The 9 crystals of three elements in the table were treated with PBEsol in VASP 6.6.1, and their mean nearest-neighbour distance and formation energy are given as calculated. The mean atomic mass is not a calculated result but follows directly from the chemical formula.

| crystal | structure | mean nearest-neighbour distance (Å) | mean atomic mass (u) | formation energy (eV/atom) |
|---|---|---|---|---|
| Zn2HgO3 | Cm | 1.998 | 63 | −1.015 |
| MgCu6O7 | C2/m | 2.075 | 37 | −0.821 |
| Y3ScO6 | R-3 | 2.143 | 41 | −3.697 |
| Zr4MoN5 | Immm | 2.233 | 53 | −1.634 |
| Co3Ni2Si10 | I4/mmm | 2.295 | 38 | −0.567 |
| SrPCl | I4mm | 2.502 | 51 | −0.878 |
| Li2RuSb2 | Cmcm | 2.737 | 72 | −0.175 |
| CsAuSe | Cmcm | 2.816 | 136 | −0.717 |
| Bi4Te2Se | R-3m | 3.059 | 167 | −0.208 |

At the top of the mean nearest-neighbour distance scale stands Bi4Te2Se with 3.059 Å, at the bottom Zn2HgO3 with 1.998 Å. Crystals with a larger mean nearest-neighbour distance tend to have a higher formation energy as well. Compared with Zn2HgO3, Y3ScO6 has a larger mean nearest-neighbour distance (2.143 Å against 1.998 Å) but a lower formation energy (−3.697 eV/atom against −1.015 eV/atom), contrary to the trend.